Computed values for crystals that contain sodium: Young's modulus, density, volume per atom and band gap

Below are the Young's modulus, density, volume per atom and band gap of 9 crystals that contain sodium. None of these numbers comes from experiment. They were all calculated in VASP 6.6.1 at the AM05 level.

```
crystal	Young's modulus (GPa)	density (g/cm³)	volume per atom (Å³)	band gap (eV)
NaBr (rock salt)	28	3.165	26.99	4.14
NaBr (P6_3/mmc)	12	2.592	32.95	4.10
NaBr (NiAs type)	23	3.084	27.70	3.59
NaHO (Cmcm)	39	2.035	10.88	3.00
NaHO (P2_1/m)	40	2.034	10.88	3.00
NaLiSe (half-Heusler)	32	2.674	22.54	2.57
NaLi2AgSe2 (P-4m2)	39	4.014	20.87	1.26
NaPt2 (cubic Laves)	197	13.160	17.38	0.00
NaCu2 (cubic Laves)	93	5.473	15.18	0.00
```

Now compare Young's modulus and band gap. Crystals with a higher Young's modulus mostly have a smaller band gap. This is a tendency, not a strict rule. Here is a case that breaks the rule. NaHO (Cmcm) has a Young's modulus of 39 GPa, NaLiSe one of 32 GPa. So the Young's modulus is higher for NaHO (Cmcm). Its band gap is 3.00 eV, though, and that is larger than 2.57 eV for NaLiSe. Look at the 3 crystals that contain bromine. On average their Young's modulus is 21 GPa. For all the others it is 73 GPa. Which crystal has the highest Young's modulus? It is NaPt2, at 197 GPa. The lowest belongs to NaBr (P6_3/mmc), at 12 GPa.